We calculated change in volume per atom, distance to the site's neighbours and substitution energy for 13 point defects in crystals that contain silicon. The method was SG4. The program was VASP 6.6.1. The results are listed below.

```
crystal      crystal structure                      defect  change in volume (%)  mean distance to neighbours (Å)  substitution energy (eV)
SrSiO3        cubic perovskite  Bi-doped, cell of 40 atoms                 16.48                             2.28                      6.88
Si7Ge                     R-3m  Sb-doped, cell of 32 atoms                  2.29                             2.68                      0.36
ZrNi2Si2                I4/mmm  Hf-doped, cell of 25 atoms                 −0.26                             2.96                      0.32
SiC                     P6_3mc  Au-doped, cell of 32 atoms                  2.36                             2.11                      5.92
Sc2Si2O7                  C2/m  Lu-doped, cell of 33 atoms                  1.31                             2.23                     −0.13
Nb3Si                    Pm-3n  Hf-doped, cell of 32 atoms                  0.67                             2.97                      0.36
NiSi                     P2_13  Bi-doped, cell of 32 atoms                  6.27                             2.78                      3.44
CdCu2SiS4               Pmn2_1  Ge-doped, cell of 32 atoms                  0.83                             2.24                      0.90
ZnCuAgSiTe4                I-4   B-doped, cell of 32 atoms                 −2.59                             2.30                      1.09
MgCu2SiSe4              Pmn2_1   S-doped, cell of 32 atoms                 −1.13                             2.28                     −0.36
FeSi                 CsCl type  Sn-doped, cell of 32 atoms                  2.91                             2.47                      3.00
ZrSiO4                I4_1/amd  Ge-doped, cell of 36 atoms                  1.28                             1.73                      3.67
WSi2                    I4/mmm  Ce-doped, cell of 27 atoms                  4.66                             2.74                      3.72
```

The substitution energy ranges from −0.36 eV for S-doped MgCu2SiSe4 to 6.88 eV for Bi-doped SrSiO3. Crystals with a higher substitution energy mostly have a larger change in volume per atom as well. Compare B-doped ZnCuAgSiTe4 with Lu-doped Sc2Si2O7. The substitution energy of B-doped ZnCuAgSiTe4, 1.09 eV, is higher than the −0.13 eV of Lu-doped Sc2Si2O7. The change in volume per atom of B-doped ZnCuAgSiTe4, −2.59 %, is smaller than the 1.31 % of Lu-doped Sc2Si2O7. This goes against the tendency. A further case runs against the tendency. For Au-doped SiC, the substitution energy is 5.92 eV, and for Bi-doped NiSi it is 3.44 eV. The change in volume per atom of Au-doped SiC is smaller, at 2.36 % compared to 6.27 % for Bi-doped NiSi. The 3 crystals that contain copper have a mean substitution energy of 0.54 eV. The others have a mean of 2.75 eV. Each defect energy assumes exchange of atoms with the pure elements. No charged defects are considered.